**Distance to the site's neighbours, maximum gap near the Fermi level and substitution energy in a set of chlorine-doped crystals**

We calculated the distance to the site's neighbours, maximum gap near the Fermi level and substitution energy of 19 chlorine-doped crystals with PBEsol in the unnamed plane-wave code, and the table collects the results.

```
crystal,crystal structure,defect,mean distance to neighbours (Å),max. gap near the Fermi level (eV),substitution energy (eV)
YScSiO5,C2,"Cl-doped, cell of 32 atoms",2.135,4.2,5.6
MgSiN2,Pna2_1,"Cl-doped, cell of 32 atoms",2.294,2.5,5.1
GeO2,P4_2/mnm,"Cl-doped, cell of 24 atoms",2.284,0.7,4.9
MgZnO2,R-3m,"Cl-doped, cell of 28 atoms",2.420,2.3,4.8
Ca3SiO5,R3m,"Cl-doped, cell of 27 atoms",2.576,2.2,4.8
NbAlO4,Pbcn,"Cl-doped, cell of 48 atoms",2.357,2.7,4.1
ZrTiO4,Pmc2_1,"Cl-doped, cell of 24 atoms",2.712,2.6,3.2
BaSrTi2O6,R3m,"Cl-doped, cell of 30 atoms",2.442,1.9,3.0
ZnSe2O5,Pbcn,"Cl-doped, cell of 32 atoms",2.535,2.0,2.9
ZrTiPb2O6,Pmm2,"Cl-doped, cell of 40 atoms",2.464,2.5,2.8
Hf2TiVO8,Pm,"Cl-doped, cell of 24 atoms",2.480,2.6,2.5
GaP,zinc blende,"Cl-doped, cell of 32 atoms",2.637,1.1,1.9
CdCu2SiS4,Pmn2_1,"Cl-doped, cell of 32 atoms",2.852,0.9,1.6
CdAg2SiS4,Pmn2_1,"Cl-doped, cell of 32 atoms",2.128,0.9,1.1
GaInS2,Pmn2_1,"Cl-doped, cell of 32 atoms",2.686,0.7,0.4
Mg2GaCuSe4,I-42m,"Cl-doped, cell of 40 atoms",2.652,0.6,0.4
BaScCuSe3,Cmcm,"Cl-doped, cell of 36 atoms",2.752,0.7,0.2
GeSnSeS3,P1,"Cl-doped, cell of 36 atoms",2.601,0.7,0.1
Sc2SeO2,I4/mmm,"Cl-doped, cell of 25 atoms",3.309,1.8,-0.2
```

Cl-doped Sc2SeO2 has the largest distance to the site's neighbours in the table, 3.309 Å, and Cl-doped CdAg2SiS4 the smallest, 2.128 Å. The substitution energy and the distance to the site's neighbours tend to move in opposite directions: a higher substitution energy usually means a smaller distance to the site's neighbours.

The tendency does not hold for Cl-doped Ca3SiO5 and Cl-doped CdAg2SiS4. Although Cl-doped Ca3SiO5 has the higher substitution energy, 4.8 eV compared with 1.1 eV, its distance to the site's neighbours of 2.576 Å is larger than the 2.128 Å of Cl-doped CdAg2SiS4. The 5 crystals that contain selenium have a mean distance to the site's neighbours of 2.770 Å, the others one of 2.462 Å. Defect energies are given for neutral defects, with atoms exchanged with the pure elements.